Listed here are 12 crystals that contain silicon together with their Debye temperature and elastic constant C44. The values were computed with SevenNet-l3i5 in SevenNet.

<table>
<tr><th>crystal</th><th>structure</th><th>elastic Debye temperature (K)</th><th>C44 (GPa)</th></tr>
<tr><td>TiNiSi</td><td>half-Heusler</td><td>449.3</td><td>58.71</td></tr>
<tr><td>Si9Sn</td><td>I-4m2</td><td>448.9</td><td>45.86</td></tr>
<tr><td>HfTiSiC</td><td>R3m</td><td>424.9</td><td>81.87</td></tr>
<tr><td>ZrTaSiC</td><td>R3m</td><td>412.0</td><td>98.37</td></tr>
<tr><td>BaGa2Si2O8</td><td>P-3</td><td>385.4</td><td>25.10</td></tr>
<tr><td>Rh3Si2Se2</td><td>R-3m</td><td>341.6</td><td>38.65</td></tr>
<tr><td>BaMg4Si3</td><td>P4/mmm</td><td>328.1</td><td>22.69</td></tr>
<tr><td>Hf3Co3SiGe2</td><td>P-6</td><td>311.2</td><td>75.09</td></tr>
<tr><td>Ni4Si3Ge</td><td>R3</td><td>306.1</td><td>24.96</td></tr>
<tr><td>BaCa4Si3</td><td>P4/mmm</td><td>286.4</td><td>19.05</td></tr>
<tr><td>HfRuSi</td><td>half-Heusler</td><td>189.8</td><td>12.23</td></tr>
<tr><td>LiPtSi</td><td>half-Heusler</td><td>161.8</td><td>14.33</td></tr>
</table>

Of all entries, ZrTaSiC has the highest elastic constant C44 (98.37 GPa) and HfRuSi the lowest (12.23 GPa). The data show that a higher Debye temperature is usually found alongside a higher elastic constant C44. Against the tendency, ZrTaSiC shows a higher elastic constant C44 than TiNiSi (98.37 GPa against 58.71 GPa) together with a lower Debye temperature (412.0 K against 449.3 K). Hf3Co3SiGe2 and BaGa2Si2O8 form a further pair that does not follow the tendency. For Hf3Co3SiGe2 the elastic constant C44 is 75.09 GPa and for BaGa2Si2O8 it is 25.10 GPa, so the elastic constant C44 of Hf3Co3SiGe2 is higher. The Debye temperature of Hf3Co3SiGe2, 311.2 K, is still lower than that of BaGa2Si2O8, 385.4 K. Averaged over the 3 crystals that contain barium, the elastic constant C44 is 22.28 GPa, against 50.01 GPa for the remaining crystals.

It should be recorded that calculations of this type do not settle whether the crystals can be made, and some have not been made.